Fermi velocity, net spin moment per atom, mean nearest-neighbour distance and degree of spin polarisation near the Fermi level for crystals of space group P4/mmm that contain copper

For 8 crystals of space group P4/mmm that contain copper we calculated the Fermi velocity, net spin moment per atom, mean nearest-neighbour distance and degree of spin polarisation near the Fermi level with PBEsol in GPAW 26.7.0. The values are set out in the following table.

| crystal | mean Fermi velocity (×10⁵ m/s) | net moment per atom (μB) | mean nearest-neighbour distance (Å) | degree of spin polarisation (%) |
|---|---|---|---|---|
| FeCo2Cu | 3.412 | 1.48 | 2.4810 | 50.0 |
| Co2Cu | 2.561 | 1.18 | 2.3446 | 81.0 |
| BaMnCu2 | 4.482 | 0.98 | 2.6742 | 31.7 |
| LaMnCu2 | 4.163 | 0.98 | 2.6919 | 20.6 |
| CoCu3 | 3.746 | 0.41 | 2.4734 | 57.7 |
| ScVCu2 | 2.519 | 0.39 | 2.6162 | 14.6 |
| AlCo2Cu | 1.907 | 0.31 | 2.4340 | 73.3 |
| ScTiCu2 | 2.401 | 0.15 | 2.6630 | 23.1 |

- There is a general tendency for the degree of spin polarisation near the Fermi level to be lower where the mean nearest-neighbour distance is larger.
- BaMnCu2 and ScVCu2 are an exception: the mean nearest-neighbour distance of BaMnCu2 is larger (2.6742 Å against 2.6162 Å), but its degree of spin polarisation near the Fermi level of 31.7 % is higher than that of ScVCu2 (14.6 %).
- The mean nearest-neighbour distance ranges from 2.3446 Å for Co2Cu to 2.6919 Å for LaMnCu2.